### Computed values for sulfur vacancies: maximum gap near the Fermi level and maximum shift of a host atom

The following table contains the maximum gap near the Fermi level and maximum shift of a host atom of 13 sulfur vacancies. None of the values are measured. They were obtained from calculations with PBEsol in GPAW 26.7.0.

```
crystal     crystal structure                                                                defect  max. gap near the Fermi level (eV)  max. shift of a host atom (Å)
MgZnS2                  P-4m2  S vacancy, +1.5% biaxial strain in the (001) plane, cell of 31 atoms                               1.962                          0.537
Al2S3                    R-3c                                           S vacancy, cell of 29 atoms                               1.581                          0.549
Hf2Sn2SeS7                 Cm                             S vacancy (site 3 of 5), cell of 23 atoms                               0.386                          0.469
Cd6SeS5                  P3m1                             S vacancy (site 1 of 5), cell of 35 atoms                               0.946                          0.702
Al2PbS4                  Cccm                             S vacancy (site 2 of 2), cell of 27 atoms                               1.699                          0.645
GeSn2Se4S2                  –            S vacancy (next to 2 Ge and 1 Sn), sheet, cell of 26 atoms                               0.410                          0.400
MnCd4S5                   R3m                             S vacancy (site 1 of 5), cell of 29 atoms                               0.349                          0.681
Cd5HgS6                    Cm                             S vacancy (site 3 of 6), cell of 23 atoms                               1.179                          0.685
Ga2TeS2                I4_1md                                           S vacancy, cell of 29 atoms                               1.500                          1.010
Cd2SeS                  P-4m2    S vacancy, +3% biaxial strain in the (001) plane, cell of 31 atoms                               1.342                          0.681
Zn3SeS2                  P3m1                             S vacancy (site 1 of 4), cell of 35 atoms                               1.462                          0.528
W2MoSe2S4                   –                      S vacancy (site 2 of 4), sheet, cell of 26 atoms                               1.225                          0.075
BiSbS3                     C2                   S vacancy (next to 1 Bi and 1 Sb), cell of 29 atoms                               0.732                          1.529
```

Knowing the maximum shift of a host atom of a crystal in this table does not allow a reliable guess at its maximum gap near the Fermi level. Little separates the S vacancy in MnCd4S5 and the S vacancy in Cd5HgS6 in maximum shift of a host atom (0.681 Å and 0.685 Å), but their maximum gap near the Fermi level clearly differs, at 0.349 eV and 1.179 eV respectively. The largest maximum gap near the Fermi level in the table belongs to the S vacancy in MgZnS2 (1.962 eV), while the S vacancy in MnCd4S5 has the smallest (0.349 eV).